# Table of mean nearest-neighbour distance and surface energy for films with (010) faces that contain oxygen

The table below lists the mean nearest-neighbour distance and surface energy of 12 films with (010) faces that contain oxygen. All values were calculated with PET-OMAD-S in UPET.

| crystal | crystal structure | film | mean nearest-neighbour distance (Å) | surface energy (J/m²) |
|---|---|---|---|---|
| ScOF(010) | P2_1/c | 10.2 Å | 2.0188 | 2.0 |
| Li2O(010) | Pnma | 4.6 Å | 1.8220 | 0.8 |
| LaTaO4(010) | Cmc2_1 | 15.0 Å | 2.0280 | 0.5 |
| MgZn3O4(010) | Amm2 | 11.7 Å | 1.9046 | 2.8 |
| Ge2N2O(010) | Cmc2_1 | 11.7 Å | 1.7755 | 1.6 |
| SiGeN2O(010) | Cm | 6.0 Å | 1.6840 | 1.9 |
| TaVO5(010) | P2_1/m | 3.7 Å | 1.7644 | 0.5 |
| Y2Si2O7(010) | P2_1/c | 16.2 Å | 1.7398 | 1.1 |
| SnSiO4(010) | Cmmm | 12.9 Å | 1.8470 | 1.2 |
| SiGeO4(010) | Cmmm | 15.5 Å | 1.8012 | 1.1 |
| HfWO4(010) | Cmmm | 14.0 Å | 1.9949 | 1.0 |
| MgZnO2(010) | Cmmm | 3.9 Å | 1.9066 | 3.3 |

There is no clear connection here between the surface energy and the mean nearest-neighbour distance.